Computed densities of states near the Fermi level across crystals that contain niobium

Calculations with WC in FLEUR gave the densities of states near the Fermi level shown here. The set covers 9 crystals that contain niobium. Structures come from an earlier relaxation with PBEsol. Mean atomic mass is a property of the formula, not an output of the calculations.

| crystal | structure | mean atomic mass (u) | DOS within 0.2 eV of the Fermi level (states/eV per atom) |
|---|---|---|---|
| TiNbC | R3m | 51 | 0.7 |
| NbC | NiAs type | 52 | 0.5 |
| NbAl | I4_1/amd | 60 | 0.5 |
| Zr2HfNbN4 | P-6m2 | 64 | 0.4 |
| Nb2C | CdI2 type | 66 | 0.5 |
| Ta2NbC3 | I4/mmm | 82 | 0.3 |
| Nb6AlAs | Pm-3 | 82 | 1.2 |
| NbAs | NiAs type | 84 | 0.5 |
| Nb2GaRh | Pmmm | 90 | 0.6 |

The density of states near the Fermi level is highest for Nb6AlAs and lowest for Ta2NbC3. The two values are 1.2 states/eV per atom and 0.3 states/eV per atom. The density of states near the Fermi level and the mean atomic mass show no clear relation in this table.